## A table of point defects in crystals that contain magnesium with their maximum gap near the Fermi level, distance to the site's neighbours and change in volume per atom

Calculations with PBE in VASP give the maximum gap near the Fermi level, distance to the site's neighbours and change in volume per atom for the 7 point defects in crystals that contain magnesium in the table below.

```
crystal     crystal structure                      defect  max. gap near the Fermi level (eV)  mean distance to neighbours (Å)  change in volume (%)
MgZn2O3                    Cm  Ni-doped, cell of 36 atoms                                0.57                           1.9985                 -0.22
MgZn3Cd2O6                 R3   Y-doped, cell of 24 atoms                                0.75                           2.1769                  1.02
Mg4SiGeO8                Ima2  Na-doped, cell of 28 atoms                                3.59                           2.2220                  2.01
MgZn2CdO4                P3m1   F-doped, cell of 32 atoms                                0.30                           2.2254                  1.71
MgO                 rock salt  Sb-doped, cell of 54 atoms                                2.93                           2.3053                  4.11
Mg3Zn2CdS6               P3m1                     5.56% I                                1.70                           2.8766                  3.97
YbMg2BiSb                P3m1                     16.7% K                                0.77                           3.4129                  1.68
```

If we compare two crystals, the one with the larger change in volume per atom will in most cases also have the larger maximum gap near the Fermi level. One exception: F-doped MgZn2CdO4 has a larger change in volume per atom than Y-doped MgZn3Cd2O6 (1.71 % against 1.02 %), while its maximum gap near the Fermi level is smaller (0.30 eV against 0.75 eV). The change in volume per atom ranges from -0.22 % for Ni-doped MgZn2O3 up to 4.11 % for Sb-doped MgO.